Using PET-OMat-S as implemented in UPET 0.3.1, we computed the elastic constant C11, elastic constant C12, volume per atom and elastic constant C33 of 11 crystals of space group P4/nmm. The table below summarizes these values.

\begin{tabular}{lrrrr}
\hline
crystal & C11 (GPa) & C12 (GPa) & volume per atom (Å³) & C33 (GPa) \\
\hline
CoCu & 276.64 & 75.69 & 11.3 & 204.9 \\
AlFe2Co4Ge & 327.24 & 80.18 & 11.7 & 248.2 \\
CoWAs & 207.60 & 252.19 & 13.7 & 353.8 \\
HfMnP & 315.53 & 172.80 & 14.4 & 354.9 \\
LiZrSiP & 229.79 & 48.48 & 15.8 & 125.3 \\
LiBeSb & 93.22 & 15.72 & 18.0 & 55.0 \\
NaCuSe & 84.05 & 17.27 & 19.2 & 61.5 \\
SrCoAgAs2 & 126.49 & 49.75 & 19.4 & 127.9 \\
SrClF & 83.28 & 26.78 & 20.4 & 65.0 \\
LiCdBi & 53.28 & 37.03 & 24.1 & 50.0 \\
LaAuSb2 & 97.61 & 38.80 & 26.5 & 77.4 \\
\hline
\end{tabular}

Of all the entries, LaAuSb2 reaches the largest volume per atom, 26.5 Å³, whereas CoCu shows the smallest, 11.3 Å³. In general, the elastic constant C11 is lower where the volume per atom is larger, although the trend is not strict. The trend does not hold for SrCoAgAs2 and LiBeSb. Although the volume per atom of SrCoAgAs2, 19.4 Å³, is larger than that of LiBeSb, 18.0 Å³, its elastic constant C11 is higher, at 126.49 GPa against 93.22 GPa.